On the band gap and minimum optical phonon frequency of crystals that contain bromine

This section records the band gap and minimum optical phonon frequency calculated for 9 crystals that contain bromine. All values came from rev-vdW-DF2 calculations carried out in VASP 6.6.1.

| crystal | band gap (eV) | min. optical phonon at Γ (cm⁻¹) |
|---|---|---|
| NiBr2 (CdI2 type) | 0.42 | 104.50 |
| CdBr2 (R-3m) | 2.55 | 75.78 |
| LiBr (I4/mmm) | 4.44 | 64.67 |
| BiBrO (P4/nmm) | 2.12 | 64.26 |
| KSn2AsBr2 (P-6m2) | 0.00 | 46.58 |
| SiBr3 (C2/m) | 3.78 | 22.88 |
| PbBr2 (P6_3mc) | 2.42 | 20.33 |
| Ge3I4Br2 (P-3m1) | 1.18 | 15.08 |
| ZrPbBr6 (P312) | 2.55 | 10.95 |

No crystal in the table exceeded NiBr2 in minimum optical phonon frequency (104.50 cm⁻¹), and none fell below ZrPbBr6 (10.95 cm⁻¹). The values did not reveal any clear connection between the band gap and the minimum optical phonon frequency.